Calculated values for crystals that contain barium, Poisson's ratio, Debye temperature and shear modulus

For 12 crystals that contain barium we calculated the Poisson's ratio, Debye temperature and shear modulus with MACE-MPA-0, using MACE. The results are collected in the table below.

<table>
<tr><th>crystal</th><th>structure</th><th>Poisson's ratio</th><th>elastic Debye temperature (K)</th><th>shear modulus (GPa)</th></tr>
<tr><td>BaCa3</td><td>Fm-3m</td><td>0.311</td><td>151.74</td><td>6.18</td></tr>
<tr><td>BaIn2SbP</td><td>P6_3mc</td><td>0.281</td><td>198.28</td><td>19.23</td></tr>
<tr><td>K2BaS2</td><td>P-3m1</td><td>0.283</td><td>216.27</td><td>12.26</td></tr>
<tr><td>BaLi5</td><td>P6/mmm</td><td>0.248</td><td>221.78</td><td>7.01</td></tr>
<tr><td>BaLi9Co2</td><td>P6/mmm</td><td>0.258</td><td>262.92</td><td>10.34</td></tr>
<tr><td>BaMg2As2</td><td>P-3m1</td><td>0.243</td><td>305.47</td><td>31.64</td></tr>
<tr><td>BaSr2O3</td><td>Cmcm</td><td>0.281</td><td>325.07</td><td>35.92</td></tr>
<tr><td>BaSrCu6O8</td><td>Immm</td><td>0.287</td><td>360.38</td><td>36.58</td></tr>
<tr><td>Ba2BiPO6</td><td>Fm-3m</td><td>0.308</td><td>388.53</td><td>57.22</td></tr>
<tr><td>BaTiO3</td><td>R3m</td><td>0.294</td><td>407.89</td><td>49.02</td></tr>
<tr><td>Ba2RuSnO6</td><td>Fm-3m</td><td>0.273</td><td>433.08</td><td>69.10</td></tr>
<tr><td>Ba2AlSbO6</td><td>P4/mmm</td><td>0.227</td><td>514.89</td><td>88.64</td></tr>
</table>

In most rows, a higher shear modulus is paired with a higher Debye temperature. Treat this as a tendency, not a rule. BaIn2SbP and BaLi5 go against this tendency. The shear modulus of BaIn2SbP (19.23 GPa) is higher than that of BaLi5 (7.01 GPa), yet its Debye temperature (198.28 K) is lower than the Debye temperature of BaLi5 (221.78 K). Of the crystals listed, Ba2AlSbO6 has the highest shear modulus (88.64 GPa) and BaCa3 has the lowest shear modulus (6.18 GPa).